The table lists the band gaps of 19 crystals that contain hafnium, calculated with PBE0 in VASP 6.6.1. The geometries come from a prior relaxation with LDA. Mean atomic mass follows from the formula alone and is not a result of the calculations.

| crystal | mean atomic mass (u) | band gap (eV) |
|---|---|---|
| BaHf2PbO6 (Amm2) | 79.75 | 5.891 |
| HfSn2Pb3O9 (Cmmm) | 78.77 | 4.508 |
| HfO2 (I4_1/amd) | 70.16 | 6.921 |
| HfTi2Pb3O9 (Cmmm) | 69.32 | 3.977 |
| HfTi2Pb3O9 (Cm) | 69.32 | 4.109 |
| BaSrHf2O6 (Amm2) | 67.79 | 6.011 |
| BaCaHf2O6 (Amm2) | 63.04 | 6.094 |
| Ba2HfTiO6 (P4mm) | 59.70 | 4.859 |
| Ba2HfTiO6 (Pmm2) | 59.70 | 4.566 |
| ZrHfO4 (Pmmn) | 55.62 | 6.691 |
| ZrHfO4 (I-42m) | 55.62 | 6.706 |
| BaSrHfTiO6 (Pmm2) | 54.73 | 4.912 |
| Hf2SiSnO8 (I-4m2) | 52.65 | 6.187 |
| Sr2HfTiO6 (P4mm) | 49.76 | 5.003 |
| HfTiO4 (I-4m2) | 48.39 | 4.614 |
| HfSiSnO6 (P2) | 46.81 | 6.091 |
| ZrHf2Si2SnO12 (C2) | 45.28 | 6.408 |
| ZrHfSiO6 (P2) | 43.75 | 7.041 |
| HfTiMn2O6 (R3) | 43.22 | 3.390 |

Compared crystal by crystal, mean atomic mass and band gap follow no recognizable pattern. Crystals that contain titanium, 8 in number, average 4.429 eV in band gap, compared with 6.232 eV for the rest.